Calculations with PET-OMAD-S in UPET 0.3.1 were performed for 7 crystals of the Cu3Au type, and the resulting transverse speed of sound and lattice parameter a are collected in the table below.

| crystal | transverse speed of sound (km/s) | a (Å) |
|---|---|---|
| ZnAu3 | 1.178 | 4.011 |
| Au3Rh | 1.303 | 3.999 |
| Ag3Bi | 1.431 | 4.280 |
| LuGa3 | 1.937 | 4.147 |
| CuPt3 | 1.973 | 3.840 |
| ZrPd3 | 2.790 | 3.968 |
| RhRu3 | 4.077 | 3.768 |

Crystals with a higher transverse speed of sound mostly have a smaller lattice parameter a. An exception is found in Ag3Bi and ZnAu3: Ag3Bi has the higher transverse speed of sound of the two (1.431 km/s against 1.178 km/s), yet its lattice parameter a is larger than that of ZnAu3 (4.280 Å against 4.011 Å). Of the crystals listed, RhRu3 has the highest transverse speed of sound, at 4.077 km/s, and ZnAu3 the lowest, at 1.178 km/s.